### Computed volume per atom, formation energy and density across crystals that contain germanium

The table lists volume per atom, formation energy and density for 15 crystals that contain germanium, all calculated with PBEsol in the unnamed plane-wave code.

| crystal | volume per atom (Å³) | formation energy (eV/atom) | density (g/cm³) |
|---|---|---|---|
| Si8Ge3Sn (P1) | 21.7 | 0.0376 | 3.585 |
| Si5Ge7 (C2) | 21.5 | 0.0118 | 4.174 |
| Si3Ge5Sn2 (R3m) | 24.0 | 0.0761 | 4.730 |
| Ge4Sn (Imm2) | 25.1 | 0.0296 | 5.423 |
| Ge9Sn4Pb3 (P3m1) | 28.8 | 0.1883 | 6.296 |
| GaGeBiSe4 (I-4m2) | 24.9 | -0.2122 | 6.368 |
| ScAgGe (P-62m) | 17.8 | -0.6398 | 6.992 |
| Mo2Si3Ge (Amm2) | 13.7 | -0.4953 | 7.071 |
| Ti2NbGe6 (C222) | 15.6 | -0.5026 | 7.390 |
| CoNiGe4 (R-3m) | 14.8 | -0.2318 | 7.641 |
| Zr3Co3SiGe2 (P-6) | 14.8 | -0.7725 | 7.784 |
| Mn3Co2PtGe6 (Cmmm) | 14.6 | -0.2046 | 8.643 |
| TiTa2NbGe4 (I-4m2) | 17.4 | -0.1612 | 9.473 |
| NbRh6Ge6 (P6/mmm) | 15.0 | -0.4230 | 9.778 |
| W2Si3Ge (Amm2) | 13.7 | -0.3253 | 10.565 |

The highest formation energy in the table is that of Ge9Sn4Pb3 (0.1883 eV/atom), the lowest that of Zr3Co3SiGe2 (-0.7725 eV/atom). On the whole, crystals with a larger volume per atom also have a higher formation energy, though not without exception. Against the trend, ScAgGe has a formation energy of -0.6398 eV/atom, lower than the -0.2046 eV/atom of Mn3Co2PtGe6, even though its volume per atom of 17.8 Å³ is larger than the 14.6 Å³ of Mn3Co2PtGe6. Split by whether they contain tin: 4 crystals do, with a mean formation energy of 0.0829 eV/atom, and the rest average -0.3597 eV/atom.